The table below lists the change in volume per atom and maximum gap near the Fermi level of 8 point defects in crystals that contain sulfur, as they were calculated with PBE+D3(BJ) in VASP 6.6.1.

```
crystal   crystal structure                                                               defect  change in volume (%)  max. gap near the Fermi level (eV)
W2SeS3                 Pmm2                                                             12.5% Sb                 4.080                               0.344
In4Se3S                P3m1                                            I-doped, cell of 32 atoms                 2.606                               0.382
Al4Se3S                P3m1                                           Cl-doped, cell of 32 atoms                 0.385                               0.546
Ga4SeS3                P3m1  I-doped, −2.4% biaxial strain in the (0001) plane, cell of 32 atoms                 0.119                               1.329
WMoTeS3                P3m1                                                             8.33% Cl                 0.135                               0.292
NiPS3                  C2/m                                           Cl-doped, cell of 30 atoms                 1.795                               0.229
WS2                P6_3/mmc                                            I-doped, cell of 24 atoms                 3.185                               0.558
HfSnSe3S               P3m1                                                             8.33% Br                −0.108                               0.355
```

No clear relation between the maximum gap near the Fermi level and the change in volume per atom appeared in this table.